### Point defects in crystals that contain carbon and their calculated maximum shift of a host atom and maximum gap near the Fermi level

The table below lists the maximum shift of a host atom and maximum gap near the Fermi level of 15 point defects in crystals that contain carbon. All values were calculated with PBE in GPAW 26.7.0.

```
crystal   crystal structure                                                                                defect  max. shift of a host atom (Å)  max. gap near the Fermi level (eV)
CaMgC4                   Cm                                                     Mg interstitial, cell of 25 atoms                           0.91                               1.587
GeC             zinc blende                                                      C interstitial, cell of 55 atoms                           0.67                               0.751
NaLiC2                   C2                                             C vacancy (site 3 of 3), cell of 23 atoms                           0.64                               0.810
SiC7                  P-42m             H interstitial, +0.8% biaxial strain in the (001) plane, cell of 33 atoms                           0.43                               1.009
Si4SnC5                P3m1                                                     Si interstitial, cell of 31 atoms                           0.33                               0.501
SiPbC2                P-4m2                                                   Pb-on-Si antisite, cell of 32 atoms                           0.31                               0.953
ZrSi5C6                  R3                                             C vacancy (site 4 of 4), cell of 23 atoms                           0.28                               0.687
GeSiC2                  R3m                            Ge-on-C antisite (next to 1 Ge and 3 Si), cell of 28 atoms                           0.28                               1.251
Si2SnC3                P3m1                                             C vacancy (site 4 of 6), cell of 35 atoms                           0.25                               0.363
Al4C3                  C2/m  C vacancy (5-fold site), +1.2% biaxial strain in the (11-20) plane, cell of 27 atoms                           0.22                               0.921
Ti2Si3C5               P3m1                                             C vacancy (site 2 of 5), cell of 29 atoms                           0.20                               0.854
SiC             zinc blende                                                          Si vacancy, cell of 53 atoms                           0.19                               0.560
TiSiC2                 P3m1                                     Ti-on-Si antisite (site 1 of 2), cell of 32 atoms                           0.11                               1.038
Si5Ge2C                 I-4                                     Ge-on-Si antisite (next to 1 C), cell of 32 atoms                           0.07                               0.243
Si5SnC6                  R3                                             C vacancy (site 3 of 4), cell of 23 atoms                           0.04                               1.377
```

The maximum shift of a host atom and the maximum gap near the Fermi level show no clear relation in this table. Of all crystals in the table, the Mg interstitial in CaMgC4 has the largest maximum shift of a host atom, at 0.91 Å, and the C vacancy in Si5SnC6 the smallest, at 0.04 Å.